### Crystals with the fluorite structure compared by elastic constant C12 and lattice parameter a

The table below gathers 11 crystals with the fluorite structure and gives their elastic constant C12 and lattice parameter a, all calculated with r2SCAN in GPAW.

| crystal | C12 (GPa) | a (Å) |
|---|---|---|
| CoSi2 | 163 | 5.3314 |
| NiSi2 | 142 | 5.3960 |
| CoGe2 | 118 | 5.6009 |
| IrSi2 | 187 | 5.6809 |
| PtSn2 | 83 | 6.4848 |
| CaCl2 | 17 | 6.6985 |
| AuSb2 | 74 | 6.8392 |
| GeSn2 | 47 | 6.9078 |
| SrCl2 | 20 | 6.9905 |
| PbCl2 | 26 | 6.9930 |
| BaCl2 | 21 | 7.3547 |

The lattice parameter a spans a range from 5.3314 Å for CoSi2 up to 7.3547 Å for BaCl2. In most cases, the crystals with the higher elastic constant C12 turn out to be the ones with the smaller lattice parameter a.

PbCl2 and CaCl2 go against the tendency: PbCl2 has the higher elastic constant C12 of the two (26 GPa against 17 GPa), while its lattice parameter a is larger (6.9930 Å against 6.6985 Å). The 3 crystals in the table that contain silicon have a mean lattice parameter a of 5.4694 Å, compared with 6.7337 Å for the rest.